Here we look at 6 films with (010) faces that contain oxygen. For each one, the table gives the ionisation energy and minimum direct gap, calculated with WC using GPAW 26.7.0. The crystal structures themselves come from an earlier relaxation with PBE, a separate method.

| crystal | crystal structure | film | ionisation energy (eV) | minimum direct gap (eV) |
|---|---|---|---|---|
| TaNO(010) | P2_1/c | 10.1 Å | 3.26 | 0.731 |
| Pb2O3(010) | P2_1/c | 11.5 Å | 5.11 | 0.940 |
| Ge2N2O(010) | Cmc2_1 | 5.8 Å | 6.34 | 1.589 |
| Ta2O5(010) | Cmmm | 19.7 Å | 5.67 | 1.914 |
| HfTiO4(010) | P2_1/c | 9.5 Å | 7.62 | 2.807 |
| TeO2(010) | P2_12_12_1 | 10.2 Å | 5.83 | 2.938 |

Crystals with a larger minimum direct gap mostly have a higher ionisation energy as well. Ta2O5(010) and Ge2N2O(010) go against this. With 1.914 eV, Ta2O5(010) has the larger minimum direct gap (for Ge2N2O(010) it is 1.589 eV), but the ionisation energy of Ta2O5(010), 5.67 eV, is lower than that of Ge2N2O(010), 6.34 eV. The minimum direct gap runs from 0.731 eV for TaNO(010) up to 2.938 eV for TeO2(010).